### Results for crystals of two elements: densities of states near the Fermi level

The table lists densities of states near the Fermi level for 10 crystals of two elements, calculated with AM05 in VASP. The crystal structures come from an earlier relaxation with r2SCAN. Mean atomic masses come from the chemical formulas, not from the calculations.

| crystal | structure | mean atomic mass (u) | DOS within 0.2 eV of the Fermi level (states/eV per atom) |
|---|---|---|---|
| Pd4S | P-42_1c | 91.55 | 0.541 |
| CuAg | P3m1 | 85.71 | 0.291 |
| MoAs | Pnma | 85.44 | 0.600 |
| NiCu4 | R-3m | 62.58 | 0.474 |
| Mo3C2 | P6_3/mmc | 62.37 | 0.599 |
| V3Ge | Pm-3n | 56.36 | 1.556 |
| CuF | zinc blende | 41.27 | 1.339 |
| Sc3N2 | R-3m | 32.58 | 0.601 |
| TiB | I4_1/amd | 29.34 | 0.561 |
| Si7C | Pm | 26.08 | 0.083 |

Of all entries, V3Ge has the highest density of states near the Fermi level, 1.556 states/eV per atom, and Si7C the lowest, 0.083 states/eV per atom. Sorted by mean atomic mass, the crystals show no clear pattern in density of states near the Fermi level.